**Results for point defects in crystals that contain silicon: maximum atomic spin moment and maximum gap near the Fermi level**

The table below lists the maximum atomic spin moment and maximum gap near the Fermi level I have calculated so far for 14 point defects in crystals that contain silicon, using PBE in GPAW.

\begin{tabular}{lrrrr}
\hline
crystal & crystal structure & defect & max. spin moment of an atom (μB) & max. gap near the Fermi level (eV) \\
\hline
SiSnC2 & P3m1 & C interstitial, cell of 37 atoms & 0.23 & 0.2 \\
Hf3Si3N8 & R3 & N vacancy (next to 3 Si), cell of 27 atoms & 0.08 & 1.2 \\
Si3N4 & P31c & Sb-doped, cell of 28 atoms & 0.20 & 1.5 \\
GeSiC2 & R3m & C vacancy (next to 3 Ge and 1 Si), cell of 27 atoms & 0.17 & 1.6 \\
Si2GeN4 & Cc & 6.25\% C & 0.23 & 1.7 \\
HfSiGe2Sn4O16 & Fmmm & Sn vacancy (site 1 of 2), cell of 23 atoms & 0.29 & 1.8 \\
Mg2SiGeN4 & Pc & N vacancy (site 3 of 4), cell of 31 atoms & 0.14 & 1.8 \\
SnSiO4 & C222\_1 & F-doped, cell of 24 atoms & 0.25 & 1.8 \\
Si3Ge3N8 & Imm2 & Al-doped, cell of 28 atoms & 0.04 & 2.0 \\
Si3GeO8 & Cmmm & 6.25\% N & 0.30 & 2.1 \\
SiO2 & C2 & H-doped, cell of 24 atoms & 0.20 & 3.6 \\
ZrHfSi2O8 & I-4m2 & 25\% B & 0.13 & 4.2 \\
HfSiO4 & P6\_3mc & 16.7\% In & 0.09 & 4.3 \\
Si2N2O & Cmc2\_1 & B-doped, cell of 30 atoms & 0.11 & 4.8 \\
\hline
\end{tabular}

The values of maximum atomic spin moment do not follow the maximum gap near the Fermi level in any obvious way. The maximum gap near the Fermi level ranges from 0.2 eV for the C interstitial in SiSnC2 to 4.8 eV for B-doped Si2N2O.